# Minimum direct gap and electron affinity of films that contain nitrogen

Below, 6 films that contain nitrogen are compared by their minimum direct gap and electron affinity. Every entry is a calculated result, obtained with HSE06+D3(BJ) in the unnamed code. Before these calculations, all structures were relaxed with PBEsol.

| crystal | crystal structure | film | minimum direct gap (eV) | electron affinity (eV) |
|---|---|---|---|---|
| Sc5AlN6(100) | C2/m | 19.9 Å | 1.047 | 2.803 |
| Sc4InN5(100) | C2/m | 18.4 Å | 1.114 | 3.176 |
| SiGeSnN4(010) | P2_1/m | 7.8 Å | 1.187 | 5.105 |
| Y2ScGaN4(11-20) | R3m | 8.2 Å | 1.675 | 1.937 |
| YSc3InN5(110) | I4mm | 4.6 Å | 1.856 | 1.921 |
| AlN(001) | rock salt | 10.1 Å | 4.342 | 1.069 |

The electron affinity ranges from 1.069 eV for AlN(001) to 5.105 eV for SiGeSnN4(010). In general, the minimum direct gap falls as the electron affinity rises, though not in every case. The tendency does not hold for SiGeSnN4(010) and Sc5AlN6(100). Of the two, SiGeSnN4(010) has the larger electron affinity, at 5.105 eV compared with 2.803 eV. Its minimum direct gap, however, is larger: 1.187 eV compared with 1.047 eV.